## Density of states near the Fermi level, distance to the site's neighbours and change in volume per atom for a set of point defects in crystals that contain tungsten

The table below lists the density of states near the Fermi level, distance to the site's neighbours and change in volume per atom of 6 point defects in crystals that contain tungsten, as calculated with HISS in the unnamed plane-wave code.

```
crystal	crystal structure	defect	DOS within 0.4 eV of the Fermi level (states/eV per atom)	mean distance to neighbours (Å)	change in volume (%)
Rh3W	P6_3/mmc	Mo-doped, cell of 24 atoms	0.50	2.683	-0.08
Ni4W	I4/m	Pt-doped, cell of 30 atoms	0.46	2.571	1.66
W2B	I4/mcm	Al-doped, cell of 24 atoms	0.37	2.445	2.88
W	bcc	Li-doped, cell of 32 atoms	0.28	2.736	-0.49
WN	WC type	Sr-doped, cell of 36 atoms	0.27	2.371	3.67
WB2	P6_3/mmc	Ta-doped, cell of 48 atoms	0.21	2.341	0.36
```

The density of states near the Fermi level ranges from 0.21 states/eV per atom for Ta-doped WB2 to 0.50 states/eV per atom for Mo-doped Rh3W. A higher density of states near the Fermi level is generally accompanied by a larger distance to the site's neighbours in this table. The tendency does not hold in every case. Compare Pt-doped Ni4W and Li-doped W: the former has the higher density of states near the Fermi level (0.46 states/eV per atom against 0.28 states/eV per atom), but its distance to the site's neighbours is smaller (2.571 Å against 2.736 Å).